The following table contains calculated values of elastic constant C12, elastic constant C44, volume per atom and elastic constant C11 for 14 crystals that contain sulfur. The calculations were carried out in UPET 0.3.1 with PET-OMat-S+D3(BJ).

| crystal | structure | C12 (GPa) | C44 (GPa) | volume per atom (Å³) | C11 (GPa) |
|---|---|---|---|---|---|
| Ag2S | antifluorite | 96.86 | 2 | 19.222 | 95 |
| PtSn2S6 | P-3m1 | 44.00 | 14 | 20.669 | 152 |
| ZnSnS3 | R-3 | 51.71 | 6 | 20.963 | 134 |
| Mo4Te3Se4S | P3m1 | 49.15 | 17 | 21.005 | 160 |
| Lu2ZnS4 | spinel | 59.98 | 38 | 21.996 | 104 |
| HgSnS3 | R-3 | 54.25 | 5 | 22.645 | 113 |
| Ga8Te2SeS5 | P3m1 | 23.38 | 9 | 23.802 | 89 |
| GaInS2 | P6_3mc | 26.79 | 8 | 23.834 | 81 |
| ZnHg2SeS2 | P3m1 | 39.28 | 17 | 24.754 | 80 |
| Cd2SeS | P3m1 | 46.51 | 13 | 26.908 | 73 |
| Al8Te4Se3S | P3m1 | 20.95 | 8 | 26.950 | 80 |
| GaIn3TeSeS2 | P3m1 | 23.59 | 10 | 27.961 | 71 |
| Bi3Te2S | P-3m1 | 28.80 | 23 | 31.461 | 65 |
| Ba3Se2S | P-6m2 | 28.71 | 25 | 34.851 | 60 |

- As a rule, crystals with a higher elastic constant C11 are seen to have a smaller volume per atom, although there are exceptions.
- An exception to this tendency is formed by Mo4Te3Se4S and Ag2S. The elastic constant C11 of Mo4Te3Se4S is higher (160 GPa against 95 GPa), yet its volume per atom (21.005 Å³) is larger than that of Ag2S (19.222 Å³).
- The table can be split into the 3 crystals that contain tin and the rest. The mean volume per atom is 21.426 Å³ for the first group and 25.704 Å³ for the second.

These results do not indicate whether each crystal can be made. Some of the crystals have so far been described only on paper.